## Exercise: density and volume per atom of crystals that contain tantalum

This exercise uses calculated data for 14 crystals that contain tantalum. The table gives density and volume per atom, obtained with PBE in VASP 6.6.1. Note on the mass column: it comes from the formula alone, not from the calculations.

```
crystal	density (g/cm³)	volume per atom (Å³)	mean atomic mass (u)
Hf2TaN4 (spinel)	10.96	12.8	84.9
ZrTa3N4 (P-6m2)	12.72	11.3	86.3
Ta3B2N (P6mm)	11.03	14.5	96.4
TaBr5 (I4/mmm)	4.30	37.3	96.7
Hf2TaO3 (P-4m2)	12.35	13.1	97.7
TaAs3 (Cu3Au type)	9.20	18.3	101.4
Zr2TaGe2 (P6/mmm)	7.86	21.5	101.7
Ta2PbO3 (P6/mmm)	9.04	18.9	102.8
Zr2Ta3O2 (P4/mmm)	10.64	16.9	108.2
TaPtGe4 (Cm)	10.39	17.8	111.1
TaBiO (C2/m)	10.79	20.8	135.3
La2Ta (R-3m)	7.95	32.0	152.9
Sm3Ta (Fm-3m)	9.46	27.8	158.0
Ta6Mo (Im-3m)	11.06	25.4	168.8
```

The highest density in the table belongs to ZrTa3N4, at 12.72 g/cm³. The lowest belongs to TaBr5, at 4.30 g/cm³. There is a general trend between the volume per atom and the density. It is not strict, but a larger volume per atom mostly means a lower density.

An exception to the trend: Ta6Mo has a larger volume per atom than TaPtGe4 (25.4 Å³ against 17.8 Å³), but a higher density (11.06 g/cm³ against 10.39 g/cm³). Ta6Mo has the larger volume per atom. Even so, Ta6Mo is denser than TaPtGe4. The reason is that its atoms are heavier on average, 168.8 u against 111.1 u. Density is mean atomic mass divided by volume per atom, and here the mass wins. Some crystals here contain nitrogen, namely 3 of them. Their density averages 11.57 g/cm³. The rest average 9.37 g/cm³.